Computed net spin moments per atom for crystals of two elements

For 11 crystals of two elements, the net spin moments per atom given below were obtained from revPBE calculations carried out in Quantum ESPRESSO. Prior to these calculations, all structures were relaxed with PBE. The mean atomic mass is not a result of the calculations but follows directly from the chemical formula.

| crystal | structure | mean atomic mass (u) | net moment per atom (μB) |
|---|---|---|---|
| MnNi3 | Cu3Au type | 57.8 | 1.25 |
| Mn3Ge | Cu3Au type | 59.4 | 1.44 |
| Co2Ge | Pnma | 63.5 | 0.44 |
| VO2 | rutile | 27.6 | 0.33 |
| Fe3Ge | Cu3Au type | 60.0 | 1.69 |
| TiAu3 | I4/mmm | 159.7 | 0.01 |
| NiO | R-3m | 37.3 | 0.00 |
| FeO | rock salt | 35.9 | 2.00 |
| VO2 | C2/m | 27.6 | 0.33 |
| FeO | R-3m | 35.9 | 0.00 |
| VO2 | I4_1/amd | 27.6 | 0.33 |

For the crystals that contain iron, 3 in number, the net spin moment per atom averages 1.23 μB. The others average 0.52 μB. Neither a rising nor a falling trend of the mean atomic mass with the net spin moment per atom can be identified in these data.